**Table of minimum direct gaps for crystals of four elements**

Listed here are 9 crystals of four elements with their minimum direct gaps. The values come from calculations with WC, run in GPAW. Relaxed structures served as input, obtained beforehand with r2SCAN. Being fixed by the formula, the mean atomic mass is listed for reference and was not calculated.

```
crystal     structure  mean atomic mass (u)  minimum direct gap (eV)
Ba2TlPCl2       P-6m2                    97                      0.6
ScH3C3O6          R3m                    14                      3.5
KTeCN            Pbcm                    48                      2.9
ZnCd6Te6Se         Cm                   113                      0.5
Sc2AlIn3N6       Amm2                    45                      1.4
Mg2ZnCdTe4         Cm                    92                      1.3
Ba2CaB2O6        R-3m                    39                      4.2
K2TaNbO6           Cm                    45                      2.4
Ca2SnPbO6       Fm-3m                    50                      0.2
```

- In most cases, a crystal whose mean atomic mass is higher has a smaller minimum direct gap.
- Compared with Ca2SnPbO6, Ba2TlPCl2 has a higher mean atomic mass, 97 u against 50 u. Even so, its minimum direct gap of 0.6 eV is larger than that of Ca2SnPbO6, 0.2 eV.
- Of the crystals listed, Ba2CaB2O6 has the largest minimum direct gap, 4.2 eV, and Ca2SnPbO6 the smallest, 0.2 eV.
- Split by whether they contain oxygen, the crystals give mean minimum direct gaps of 2.6 eV for the 4 that do and 1.3 eV for the others.

Whether each of these crystals can actually be made is not shown by such calculations. Some of them exist only on paper.